The values in the table were obtained from HSEsol calculations in VASP 6.6.1 and cover the electron affinity, ionisation energy and band gap of 6 sheets that contain indium. Structural relaxation had been carried out earlier with PBE+D3(BJ), and the relaxed structures were used as given.

| crystal | form | electron affinity (eV) | ionisation energy (eV) | band gap (eV) |
|---|---|---|---|---|
| InS | single layer | 4.254 | 7.016 | 2.763 |
| GaInS2 | 2 layers | 4.377 | 6.790 | 2.413 |
| In2SeS | 2 layers | 4.338 | 6.341 | 2.004 |
| InSe | parallel, Se over a hollow | 4.445 | 6.124 | 1.679 |
| In2S3 | turned 180°, S over S | 5.817 | 7.491 | 1.673 |
| ScInS3 | single layer | 5.656 | 7.116 | 1.460 |

A larger band gap tended to go with a smaller electron affinity in this set. Comparing GaInS2 with In2SeS went against the tendency: the band gap of GaInS2 was larger (2.413 eV against 2.004 eV), yet its electron affinity was larger (4.377 eV against 4.338 eV). InSe and In2S3 had nearly the same band gap (1.679 eV and 1.673 eV) but a clearly different electron affinity: 4.445 eV against 5.817 eV. The electron affinity ranged from 4.254 eV for InS to 5.817 eV for In2S3, so these two crystals had the smallest and the largest electron affinity in the set.